We computed formation energy, Poisson's ratio and transverse speed of sound with SevenNet-0 in SevenNet for 11 crystals of space group Imma, and the table gives the results.

```
crystal,formation energy (eV/atom),Poisson's ratio,transverse speed of sound (km/s)
MgZnGeO4,-1.96,0.3045,3.8
MnCo2Sn3,-0.10,0.3577,2.1
Sn2BiSbO7,-1.47,0.3151,3.0
ScZnGaO4,-2.35,0.3233,3.5
LiCuPt,-0.37,0.3415,2.0
CoCu2S4,-0.21,0.3862,2.3
MoSnS4,-0.51,0.3060,1.7
YAlO3,-3.32,0.2947,4.1
LaLuO3,-3.58,0.2988,2.8
BaPdS2,-1.04,0.3556,1.8
SrPbO3,-1.76,0.3190,2.4
```

The formation energy and the Poisson's ratio move in the same direction for most of these crystals, with a higher formation energy generally meaning a higher Poisson's ratio. The tendency does not hold for MoSnS4 compared with ScZnGaO4. Although the formation energy of MoSnS4 is higher, at -0.51 eV/atom against -2.35 eV/atom, its Poisson's ratio of 0.3060 is lower than the 0.3233 of ScZnGaO4. Of all entries, MnCo2Sn3 has the highest formation energy, at -0.10 eV/atom, and LaLuO3 the lowest, at -3.58 eV/atom.